## Computed transverse speed of sound and formation energy of crystals of three elements

For 6 crystals of three elements we calculated the transverse speed of sound and formation energy with PBEsol in GPAW, and the results are gathered in the table below.

```json
[
  {"crystal": "Ta2IrW", "structure": "P4/mmm", "transverse speed of sound (km/s)": 2.21, "formation energy (eV/atom)": -0.3015},
  {"crystal": "GaAl3As4", "structure": "P-43m", "transverse speed of sound (km/s)": 3.13, "formation energy (eV/atom)": -0.3980},
  {"crystal": "Sn6SeS5", "structure": "P-3m1", "transverse speed of sound (km/s)": 2.45, "formation energy (eV/atom)": -0.4637},
  {"crystal": "NbFeAs", "structure": "half-Heusler", "transverse speed of sound (km/s)": 3.53, "formation energy (eV/atom)": -0.5924},
  {"crystal": "Y4P2Se3", "structure": "P-6m2", "transverse speed of sound (km/s)": 2.02, "formation energy (eV/atom)": -1.3937},
  {"crystal": "CdSnO3", "structure": "R32", "transverse speed of sound (km/s)": 2.61, "formation energy (eV/atom)": -1.4665}
]
```

In this table the formation energy and the transverse speed of sound show no clear relation to each other. The formation energy ranges from -1.4665 eV/atom for CdSnO3 up to -0.3015 eV/atom for Ta2IrW.